Calculations with MACE-MPA-0 in MACE were made for 15 point defects in crystals that contain platinum, and the outward shift of the neighbours, maximum shift of a host atom and defect formation energy obtained from them are listed below.

```json
[
  {"crystal": "PtRu3", "crystal structure": "Imm2", "defect": "Ru-on-Pt antisite, cell of 36 atoms", "mean outward shift of neighbours (Å)": 0.0, "max. shift of a host atom (Å)": 0.028, "defect formation energy (eV)": -0.2},
  {"crystal": "MnPt8", "crystal structure": "I4/mmm", "defect": "Mn-on-Pt antisite (next to 2 Mn and 10 Pt), cell of 27 atoms", "mean outward shift of neighbours (Å)": 0.0, "max. shift of a host atom (Å)": 0.118, "defect formation energy (eV)": 0.5},
  {"crystal": "FePt", "crystal structure": "P4/mmm", "defect": "Fe-on-Pt antisite, cell of 32 atoms", "mean outward shift of neighbours (Å)": 0.0, "max. shift of a host atom (Å)": 0.037, "defect formation energy (eV)": 1.1},
  {"crystal": "Cu3Pt", "crystal structure": "Cu3Au type", "defect": "Cu vacancy, cell of 31 atoms", "mean outward shift of neighbours (Å)": 0.0, "max. shift of a host atom (Å)": 0.031, "defect formation energy (eV)": 1.2},
  {"crystal": "Na2PtO2", "crystal structure": "Immm", "defect": "Na vacancy, −1.2% biaxial strain in the (001) plane, cell of 34 atoms", "mean outward shift of neighbours (Å)": 0.1, "max. shift of a host atom (Å)": 0.182, "defect formation energy (eV)": 1.4},
  {"crystal": "Rb2PtBr6", "crystal structure": "Fm-3m", "defect": "Br vacancy, cell of 35 atoms", "mean outward shift of neighbours (Å)": 0.0, "max. shift of a host atom (Å)": 0.177, "defect formation energy (eV)": 1.4},
  {"crystal": "Pt3Te5Se", "crystal structure": "R3", "defect": "Pt-on-Te antisite (site 1 of 3), cell of 36 atoms", "mean outward shift of neighbours (Å)": -0.1, "max. shift of a host atom (Å)": 0.412, "defect formation energy (eV)": 1.6},
  {"crystal": "PtSb", "crystal structure": "NiAs type", "defect": "Sb vacancy, cell of 31 atoms", "mean outward shift of neighbours (Å)": 0.1, "max. shift of a host atom (Å)": 0.144, "defect formation energy (eV)": 1.7},
  {"crystal": "Pt2Si3", "crystal structure": "P6_3/mmc", "defect": "Pt-on-Si antisite (4-fold site), cell of 30 atoms", "mean outward shift of neighbours (Å)": 0.4, "max. shift of a host atom (Å)": 0.466, "defect formation energy (eV)": 1.7},
  {"crystal": "ZrPtSi2", "crystal structure": "Pmn2_1", "defect": "Pt vacancy, cell of 31 atoms", "mean outward shift of neighbours (Å)": -0.1, "max. shift of a host atom (Å)": 0.143, "defect formation energy (eV)": 1.7},
  {"crystal": "CoNiPtSi3", "crystal structure": "R3m", "defect": "Pt vacancy, cell of 23 atoms", "mean outward shift of neighbours (Å)": -0.1, "max. shift of a host atom (Å)": 0.279, "defect formation energy (eV)": 1.8},
  {"crystal": "GaInPt", "crystal structure": "half-Heusler", "defect": "Pt vacancy, cell of 23 atoms", "mean outward shift of neighbours (Å)": -0.1, "max. shift of a host atom (Å)": 0.286, "defect formation energy (eV)": 1.8},
  {"crystal": "Ni3PtSi2Ge2", "crystal structure": "Pm", "defect": "Si-on-Ni antisite (site 1 of 3), cell of 32 atoms", "mean outward shift of neighbours (Å)": 0.0, "max. shift of a host atom (Å)": 0.238, "defect formation energy (eV)": 2.2},
  {"crystal": "CaScPt4", "crystal structure": "F-43m", "defect": "Pt-on-Sc antisite, cell of 24 atoms", "mean outward shift of neighbours (Å)": 0.0, "max. shift of a host atom (Å)": 0.211, "defect formation energy (eV)": 2.3},
  {"crystal": "LiCdPtSn", "crystal structure": "F-43m", "defect": "Sn-on-Pt antisite, cell of 32 atoms", "mean outward shift of neighbours (Å)": 0.1, "max. shift of a host atom (Å)": 0.337, "defect formation energy (eV)": 2.3}
]
```

Crystals with a larger maximum shift of a host atom tended to have a higher defect formation energy as well. One exception was the Pt-on-Si antisite in Pt2Si3: its maximum shift of a host atom was larger than that of the Pt-on-Sc antisite in CaScPt4 (0.466 Å against 0.211 Å), yet its defect formation energy, 1.7 eV, was lower than the 2.3 eV of the Pt-on-Sc antisite in CaScPt4. The tendency was likewise broken by the Pt-on-Te antisite in Pt3Te5Se when set beside the Si-on-Ni antisite in Ni3PtSi2Ge2. Its maximum shift of a host atom was larger, 0.412 Å as opposed to 0.238 Å for the Si-on-Ni antisite in Ni3PtSi2Ge2, while its defect formation energy was lower, 1.6 eV as opposed to 2.2 eV. The largest maximum shift of a host atom in the table was that of the Pt-on-Si antisite in Pt2Si3, 0.466 Å, and the smallest was that of the Ru-on-Pt antisite in PtRu3, 0.028 Å. The defects were neutral, and their energies referred to atoms exchanged with the pure elements.